### Crystals of space group R-3 that contain hydrogen, calculated lattice parameter c, formation energy and mean nearest-neighbour distance

Values of lattice parameter c, formation energy and mean nearest-neighbour distance for 13 crystals of space group R-3 that contain hydrogen are given below. They were calculated with VASP 6.6.1 at the PBEsol level. Mean atomic mass comes from the chemical formula, not from the calculations.

```
crystal   c (Å)  mean atomic mass (u)  formation energy (eV/atom)  mean nearest-neighbour distance (Å)
MgGeH6    12.28                  12.9                      0.1597                                1.711
CaGeH6    12.72                  14.8                      0.0091                                1.753
ZnGeH6    11.92                  18.0                      0.2804                                1.702
LiBiH6    12.90                  27.7                      0.4413                                1.923
TaNbH2O6  14.26                  37.2                     −2.0705                                1.561
ZrWH2O6   14.47                  37.3                     −2.0104                                1.560
NbBiH2O6  14.67                  40.0                     −1.3837                                1.557
WSnH2O6   14.20                  40.1                     −1.5073                                1.551
TaHO3     16.07                  46.0                     −1.8838                                1.623
HfWH2O6   14.36                  46.0                     −2.0512                                1.558
PTe3H     15.33                  83.0                      0.2925                                2.352
AsTe3H    15.49                  91.7                      0.2290                                2.363
SbTe3H    16.19                 101.1                      0.1943                                2.391
```

For LiBiH6 the formation energy is 0.4413 eV/atom, the highest value here. For TaNbH2O6 it is −2.0705 eV/atom, the lowest value. Crystals with a higher formation energy mostly have a larger mean nearest-neighbour distance as well. An exception: WSnH2O6 has a higher formation energy than TaNbH2O6 (−1.5073 eV/atom against −2.0705 eV/atom), yet its mean nearest-neighbour distance of 1.551 Å is smaller than the 1.561 Å of TaNbH2O6. Down the group, with only one element changed, the formation energy falls steadily: PTe3H 0.2925 eV/atom, AsTe3H 0.2290 eV/atom, SbTe3H 0.1943 eV/atom.